Calculations with MACE-MPA-0, carried out in MACE, provide the density and mean nearest-neighbour distance of the 13 crystals that contain hafnium listed in the table below. It should be kept in mind that the mean atomic mass follows from the formula and is therefore not an outcome of the calculations.

```
crystal     structure  density (g/cm³)  mean atomic mass (u)  mean nearest-neighbour distance (Å)
HfTiNi2Si2      P-4m2            7.280                 66.65                                2.442
HfSnS4             Pc            5.731                 70.91                                2.554
MgHfN2          I-42d            6.720                 57.70                                2.083
Hf2TiNbSi8       Pmm2            6.509                 60.20                                2.538
Sr3ZrHf2O9       Cmmm            6.577                 57.00                                2.233
Zr3HfN4        P4/mmm            8.719                 63.52                                2.266
ZrHfIrP            Pm           11.542                123.23                                2.596
CsHf2InO6      P4/mmm            8.013                 70.07                                2.241
ZrHf2TiO8        Imm2            6.983                 52.01                                2.030
HfNbSnO6         Imm2            8.148                 54.01                                2.187
MgHfAl2O6      P4/mmm            6.030                 35.28                                1.966
HfVWC3          P-3m1           11.777                 74.88                                2.169
HfW         CsCl type           15.860                181.17                                2.910
```

On the whole, the mean atomic mass is higher where the mean nearest-neighbour distance is larger. Compared with HfVWC3, Hf2TiNbSi8 has the larger mean nearest-neighbour distance (2.538 Å against 2.169 Å) and nevertheless the lower mean atomic mass (60.20 u against 74.88 u), contrary to the tendency. The largest mean nearest-neighbour distance in the table belongs to HfW, at 2.910 Å, while the smallest is that of MgHfAl2O6, at 1.966 Å.